Density and volume per atom of crystals of space group P2/m

The table below lists the density and volume per atom of 9 crystals of space group P2/m, calculated with HSE06 in the unnamed code. Unlike the other columns, the mean atomic mass is determined by the formula alone and is not a result of the calculations.

| crystal | density (g/cm³) | mean atomic mass (u) | volume per atom (Å³) |
|---|---|---|---|
| Ta2Pd5Ir5 | 17.439 | 155 | 14.720 |
| TaNb2In | 10.365 | 120 | 19.288 |
| CaCuAuSn2 | 7.727 | 108 | 23.125 |
| NbMoAs4 | 7.870 | 81 | 17.179 |
| W18O49 | 7.770 | 61 | 13.056 |
| VMoC | 7.716 | 53 | 11.399 |
| AlInCu2O4 | 5.859 | 42 | 11.793 |
| AlGaCu2O4 | 5.703 | 36 | 10.475 |
| MgZnC2N4 | 3.252 | 21 | 10.834 |

The density is highest for Ta2Pd5Ir5 (17.439 g/cm³) and lowest for MgZnC2N4 (3.252 g/cm³). Crystals with a higher density tend to have a higher mean atomic mass as well. Not all crystals follow this pattern. The density is higher for NbMoAs4 (7.870 g/cm³) than for CaCuAuSn2 (7.727 g/cm³), whereas the mean atomic mass of NbMoAs4 (81 u) is lower than that of CaCuAuSn2 (108 u). The relation used here is that density equals the mean atomic mass divided by the volume per atom. The factor 1.6605 converts this quotient from u/Å³ into g/cm³. Comparable values of the density (7.727 g/cm³ for CaCuAuSn2, 7.716 g/cm³ for VMoC) are accompanied by distinctly different values of the mean atomic mass (108 u and 53 u).